### Calculated outward shift of the neighbours, defect formation energy and maximum shift of a host atom for point defects in crystals that contain arsenic

Calculated with MACE-MPA-0 in MACE 0.3.16: outward shift of the neighbours, defect formation energy and maximum shift of a host atom of 11 point defects in crystals that contain arsenic.

```
crystal      crystal structure                                             defect  mean outward shift of neighbours (Å)  defect formation energy (eV)  max. shift of a host atom (Å)
Al4SbAs2P                 P3m1         As vacancy (site 1 of 2), cell of 31 atoms                                  −0.5                           3.1                            1.6
Ga5As2P3                   R3m         As vacancy (site 1 of 2), cell of 29 atoms                                  −0.4                           2.5                            0.4
Al2InAsP2                 Imm2                       In vacancy, cell of 29 atoms                                  −0.3                           2.4                            0.6
AlIn2As2P                 Imm2                As-on-Al antisite, cell of 30 atoms                                   0.1                           1.9                            0.2
AlInSbAs                   R3m                       Al vacancy, cell of 27 atoms                                  −0.3                           1.5                            0.3
Al2SbAs                     Cm  Sb-on-Al antisite (site 2 of 6), cell of 24 atoms                                   0.2                           1.3                            0.2
Ga2In2Sb3As                 Cm        Ga vacancy (next to 4 Sb), cell of 31 atoms                                  −0.3                           1.2                            0.4
AsPTe3                       –          Te-on-P antisite, sheet, cell of 30 atoms                                   0.2                           0.1                            0.3
BeGeAsP                    R3m                Be-on-Ge antisite, cell of 28 atoms                                  −0.2                           0.0                            0.2
In2SbAs                   R-3m                As-on-Sb antisite, cell of 28 atoms                                  −0.2                           0.0                            0.2
Al7Sb3As4                  R3m  As-on-Sb antisite (site 3 of 3), cell of 42 atoms                                  −0.2                          −0.7                            0.2
```

Defect formation energy and maximum shift of a host atom tend to rise together. A higher defect formation energy usually comes with a larger maximum shift of a host atom. The As-on-Al antisite in AlIn2As2P and the Te-on-P antisite in AsPTe3 go against this. The As-on-Al antisite in AlIn2As2P has the higher defect formation energy (1.9 eV against 0.1 eV), yet its maximum shift of a host atom is smaller: 0.2 Å against 0.3 Å. Of all entries, the As vacancy in Al4SbAs2P shows the highest defect formation energy (3.1 eV) and the As-on-Sb antisite in Al7Sb3As4 the lowest (−0.7 eV).

Neutral defects only. Exchanged atoms come from or go to the pure elements.